The band gap and volume per atom of crystals of space group R3

For 16 crystals of space group R3 we have calculated the band gap and volume per atom with r2SCAN+D3(BJ), using the unnamed code, and the results are collected in the following table. Unlike the other columns, the mean atomic mass is not calculated but follows from the formula alone.

<table>
<tr><th>crystal</th><th>mean atomic mass (u)</th><th>band gap (eV)</th><th>volume per atom (Å³)</th></tr>
<tr><td>Pt3Te4Se2</td><td>139</td><td>0.000</td><td>23.4</td></tr>
<tr><td>Cd6Se5S</td><td>92</td><td>1.206</td><td>27.8</td></tr>
<tr><td>Cd2AsPSe6</td><td>80</td><td>1.481</td><td>25.3</td></tr>
<tr><td>Zn6Se5S</td><td>68</td><td>2.089</td><td>21.8</td></tr>
<tr><td>YIn3O6</td><td>53</td><td>2.646</td><td>13.1</td></tr>
<tr><td>GaIn3O6</td><td>51</td><td>2.106</td><td>11.8</td></tr>
<tr><td>Al7As6P</td><td>48</td><td>1.797</td><td>22.2</td></tr>
<tr><td>Na2Li2Ta3NbO12</td><td>44</td><td>3.830</td><td>11.2</td></tr>
<tr><td>AlGaIn2O6</td><td>42</td><td>2.869</td><td>10.7</td></tr>
<tr><td>Na2TaNbO6</td><td>42</td><td>4.801</td><td>12.6</td></tr>
<tr><td>NaLiTaNbO6</td><td>40</td><td>3.765</td><td>11.2</td></tr>
<tr><td>YGa3O6</td><td>39</td><td>3.761</td><td>10.5</td></tr>
<tr><td>Na2Li2TaNb3O12</td><td>36</td><td>3.733</td><td>11.2</td></tr>
<tr><td>NaLiNb2O6</td><td>31</td><td>3.752</td><td>11.3</td></tr>
<tr><td>Mg2TiSnO6</td><td>31</td><td>3.755</td><td>10.7</td></tr>
<tr><td>Mg2TiSiO6</td><td>22</td><td>3.947</td><td>9.4</td></tr>
</table>

The largest band gap in the table belongs to Na2TaNbO6 (4.801 eV), the smallest to Pt3Te4Se2 (0.000 eV). The mean atomic mass tends to run against the band gap. Crystals whose band gap is larger mostly show a lower mean atomic mass, though not in every case. The tendency does not hold for Na2Li2Ta3NbO12 and Na2Li2TaNb3O12. Here the crystal with the larger band gap, Na2Li2Ta3NbO12 (3.830 eV against 3.733 eV), has the higher mean atomic mass: 44 u against 36 u. The same kind of exception appears when Na2TaNbO6 is set beside NaLiNb2O6. Here Na2TaNbO6 has the larger band gap (4.801 eV, compared with 3.752 eV), and yet its mean atomic mass is higher (42 u, compared with 31 u).

A word of caution is in order: the calculations do not establish that each of these crystals can be made, and some of them exist only on paper.